# Tabulated net spin moments per atom of crystals of space group Pmm2

Calculations with PBE in GPAW provided the net spin moments per atom of 8 crystals of space group Pmm2, which are listed in the table below. All calculations start from structures relaxed beforehand with PBEsol. The mean atomic mass follows from the chemical formula, so it does not depend on the calculations.

| crystal | net moment per atom (μB) | mean atomic mass (u) |
|---|---|---|
| FeNiPt2 | 1.07 | 126 |
| FeCoAu | 1.50 | 104 |
| CoRu | 0.24 | 80 |
| FeCo2Ni4Au | 1.04 | 76 |
| Ta2CrWN4 | 0.20 | 82 |
| MnFe2Ni6Pd3 | 1.18 | 70 |
| MnCoAs | 0.99 | 63 |
| CoCu | 0.78 | 61 |

The net spin moment per atom ranges from 0.20 μB for Ta2CrWN4 to 1.50 μB for FeCoAu. Within this set, the net spin moment per atom does not follow the mean atomic mass in any clear way. Averaged over the 4 crystals that contain iron, the net spin moment per atom is 1.20 μB. For the remaining crystals the mean is 0.55 μB.